None of the numbers below were measured. The gap between filled and empty levels and maximum atomic spin moment of these 11 point defects in crystals that contain indium were calculated with r2SCAN in VASP 6.6.1. For the geometry, an earlier relaxation with PBEsol was used.

| crystal | crystal structure | defect | gap between filled and empty levels (eV) | max. spin moment of an atom (μB) |
|---|---|---|---|---|
| AlGaIn4N6 | P3m1 | In vacancy (site 3 of 4), cell of 35 atoms | 0.24 | 0.52 |
| GaIn2N3 | P3m1 | In vacancy (site 1 of 4), cell of 35 atoms | 0.08 | 0.52 |
| Sc3In2N5 | C2/m | N interstitial, cell of 31 atoms | 0.36 | 0.27 |
| AlGaIn2O6 | P-6m2 | Cd-doped, cell of 30 atoms | 0.00 | 0.10 |
| ScGaIn2O6 | R3 | In vacancy (site 2 of 2), cell of 39 atoms | 0.12 | 0.49 |
| Ga3In2N5 | R3m | N vacancy (site 1 of 5), cell of 29 atoms | 0.00 | 0.16 |
| Al3InO6 | R3 | 16.7% N | 1.08 | 0.56 |
| ScInCS | P3m1 | In vacancy, cell of 35 atoms | 0.00 | 0.12 |
| Ga2InN3 | P6_3mc | In vacancy, cell of 35 atoms | 0.20 | 0.53 |
| GaInO3 | R3c | In vacancy, cell of 39 atoms | 0.09 | 0.51 |
| InGaZnO4 | R3m | Hg-doped, cell of 28 atoms | 0.05 | 0.23 |

Averaged over the 8 crystals that contain gallium, the gap between filled and empty levels is 0.10 eV. Averaged over all the others, it is 0.48 eV. Here maximum atomic spin moment and gap between filled and empty levels go hand in hand. Where the maximum atomic spin moment is larger, the gap between filled and empty levels is usually larger too. The trend does not hold for the In vacancy in GaIn2N3 and the N interstitial in Sc3In2N5. With 0.52 μB against 0.27 μB, the In vacancy in GaIn2N3 is the one whose maximum atomic spin moment is larger, but its gap between filled and empty levels is smaller (0.08 eV against 0.36 eV).